Computed band gap and volume per atom for a set of crystals of space group R-3m

We calculated the band gap and volume per atom of 12 crystals of space group R-3m at the HSE06+D3 level with VASP 6.6.1. The values are listed in the table below. The mean atomic mass listed in the table is not a calculated quantity but follows directly from the chemical formula.

```
crystal   band gap (eV)  mean atomic mass (u)  volume per atom (Å³)
Sb2Te3             0.37                125.26                 32.11
ZrS2               1.76                 51.78                 23.75
Bi2Se2S            0.90                121.59                 28.08
GaSe               1.76                 74.35                 25.16
Sb2Te2Se           0.30                115.54                 30.40
As2Te2Se           0.80                 96.80                 25.96
P2Te2Se            0.54                 79.22                 23.60
ZrHf3S8            1.80                 73.60                 23.34
P2Te2S             0.71                 69.84                 22.55
Bi2TeS2            1.91                121.94                 29.20
HfSe2              1.06                112.14                 26.16
Bi2Te2Se           0.64                150.43                 32.58
```

The values of volume per atom span the interval between 22.55 Å³, for P2Te2S, and 32.58 Å³, for Bi2Te2Se. As a rule, though not in every case, the mean atomic mass is higher for crystals whose volume per atom is larger. ZrS2 and ZrHf3S8 depart from this trend: ZrS2 has the larger volume per atom (23.75 Å³ against 23.34 Å³), yet its mean atomic mass is lower (51.78 u against 73.60 u). The values P2Te2Se 23.60 Å³, As2Te2Se 25.96 Å³, Sb2Te2Se 30.40 Å³, Bi2Te2Se 32.58 Å³ show a monotonic increase in the volume per atom as the varying element descends its group.